For 8 point defects in crystals that contain magnesium, the maximum shift of a host atom, defect formation energy and outward shift of the neighbours were calculated with PET-OMat-S+D3(BJ) in UPET 0.3.1. The results follow.

```
crystal,crystal structure,defect,max. shift of a host atom (Å),defect formation energy (eV),mean outward shift of neighbours (Å)
MgZn3O4,P-43m,"Mg-on-Zn antisite, cell of 32 atoms",0.0,-2.505,-0.019
MgAg2GeTe4,I-42m,"Mg-on-Ag antisite, cell of 32 atoms",0.1,-1.282,0.026
MgScGaO4,R3m,"Sc-on-Mg antisite, cell of 28 atoms",0.1,-0.979,0.010
MgZnHg3Te5,Imm2,"Zn-on-Hg antisite (site 3 of 3), cell of 30 atoms",0.2,-0.577,-0.166
MgSiP2,I-42d,"P vacancy, cell of 31 atoms",0.3,2.718,-0.171
MgI2,CdI2 type,"Mg-on-I antisite, cell of 27 atoms",0.7,7.829,-0.706
MgZn6Te2Se5,R3m,"Se vacancy (site 1 of 5), cell of 41 atoms",0.9,3.552,-0.132
MgZn2Te3,Imm2,"Te vacancy (next to 2 Mg and 2 Zn), cell of 29 atoms",0.9,3.079,-0.364
```

Crystals with a higher defect formation energy tend to have a larger maximum shift of a host atom as well. The Mg-on-I antisite in MgI2 and the Te vacancy in MgZn2Te3 depart from this. The Mg-on-I antisite in MgI2 has the higher defect formation energy (7.829 eV against 3.079 eV), yet its maximum shift of a host atom is smaller (0.7 Å against 0.9 Å).